## Values of mean nearest-neighbour distance and density in a set of crystals of two elements

The table lists the mean nearest-neighbour distance and density of 12 crystals of two elements, calculated with SCAN+rVV10 in VASP.

```
crystal            mean nearest-neighbour distance (Å)  density (g/cm³)
AuPt2 (I4/mmm)                                   2.751             21.0
Ag3Sn (Pmmn)                                     2.922             10.0
HgTe (wurtzite)                                  2.799              8.1
HgSe (wurtzite)                                  2.655              8.0
HgS (zinc blende)                                2.549              7.6
SnSe (CsCl type)                                 3.166              6.7
CdS (P3_221)                                     2.530              5.6
SiTe2 (CdI2 type)                                2.701              5.6
GaSe (P-6m2)                                     2.444              5.0
ZnS (P6_3mc)                                     2.318              4.2
GeF3 (Fm-3m)                                     1.857              3.3
SiC (P6_3mc)                                     1.881              3.2
```

The density is usually higher where the mean nearest-neighbour distance is larger. SnSe runs against this trend: its mean nearest-neighbour distance is larger than that of AuPt2 (3.166 Å against 2.751 Å), yet its density is lower (6.7 g/cm³ against 21.0 g/cm³).